## Crystals that contain nickel: shear modulus, elastic constant C13, elastic constant C33 and volume per atom

The table lists the shear modulus, elastic constant C13, elastic constant C33 and volume per atom of 14 crystals that contain nickel, calculated with SevenNet-0 in SevenNet.

```json
[
  {"crystal": "In2NiAuPd2", "structure": "P3m1", "shear modulus (GPa)": 11.57, "C13 (GPa)": 98, "C33 (GPa)": 182.20, "volume per atom (Å³)": 16.8},
  {"crystal": "ZnInNiSb", "structure": "P3m1", "shear modulus (GPa)": 13.22, "C13 (GPa)": 51, "C33 (GPa)": 112.71, "volume per atom (Å³)": 19.6},
  {"crystal": "Co2NiRuSi8", "structure": "R3m", "shear modulus (GPa)": 13.27, "C13 (GPa)": 144, "C33 (GPa)": 199.23, "volume per atom (Å³)": 13.5},
  {"crystal": "Co4NiSi10", "structure": "R-3m", "shear modulus (GPa)": 14.49, "C13 (GPa)": 136, "C33 (GPa)": 190.24, "volume per atom (Å³)": 12.9},
  {"crystal": "Ti2CoNi2Si4", "structure": "P3m1", "shear modulus (GPa)": 15.02, "C13 (GPa)": 120, "C33 (GPa)": 203.27, "volume per atom (Å³)": 13.8},
  {"crystal": "Co2Ni2RuSi10", "structure": "I4mm", "shear modulus (GPa)": 16.84, "C13 (GPa)": 148, "C33 (GPa)": 177.31, "volume per atom (Å³)": 13.5},
  {"crystal": "NiRu5", "structure": "P-6m2", "shear modulus (GPa)": 26.20, "C13 (GPa)": 260, "C33 (GPa)": 359.88, "volume per atom (Å³)": 13.3},
  {"crystal": "Al5Ni3CuRh", "structure": "P4mm", "shear modulus (GPa)": 31.53, "C13 (GPa)": 146, "C33 (GPa)": 181.28, "volume per atom (Å³)": 12.6},
  {"crystal": "Ni3RuSi4", "structure": "R3", "shear modulus (GPa)": 34.19, "C13 (GPa)": 158, "C33 (GPa)": 235.19, "volume per atom (Å³)": 11.9},
  {"crystal": "Co2NiPt", "structure": "I4/mmm", "shear modulus (GPa)": 53.11, "C13 (GPa)": 176, "C33 (GPa)": 263.19, "volume per atom (Å³)": 12.2},
  {"crystal": "NiSb2O6", "structure": "P-31m", "shear modulus (GPa)": 56.98, "C13 (GPa)": 68, "C33 (GPa)": 136.01, "volume per atom (Å³)": 11.8},
  {"crystal": "Ni3SO6", "structure": "R3", "shear modulus (GPa)": 66.60, "C13 (GPa)": 106, "C33 (GPa)": 229.61, "volume per atom (Å³)": 9.3},
  {"crystal": "FeCo2Ni", "structure": "P4mm", "shear modulus (GPa)": 68.26, "C13 (GPa)": 161, "C33 (GPa)": 267.63, "volume per atom (Å³)": 10.8},
  {"crystal": "Al5Co4Ni", "structure": "P4/m", "shear modulus (GPa)": 68.68, "C13 (GPa)": 155, "C33 (GPa)": 234.34, "volume per atom (Å³)": 11.7}
]
```

The volume per atom ranges from 9.3 Å³ for Ni3SO6 to 19.6 Å³ for ZnInNiSb. As a rule, the shear modulus is lower where the volume per atom is larger. Co2Ni2RuSi10 is an exception: its volume per atom is larger than that of Co4NiSi10 (13.5 Å³ against 12.9 Å³), yet its shear modulus is higher (16.84 GPa against 14.49 GPa). Likewise, the volume per atom of Al5Co4Ni is larger than that of Ni3SO6 (11.7 Å³ against 9.3 Å³), while its shear modulus is higher (68.68 GPa against 66.60 GPa). With almost equal volume per atom, 11.9 Å³ for Ni3RuSi4 and 11.7 Å³ for Al5Co4Ni, the two differ clearly in shear modulus: 34.19 GPa against 68.68 GPa.

Such calculations leave open whether all of these crystals can be made, and some have never existed beyond paper.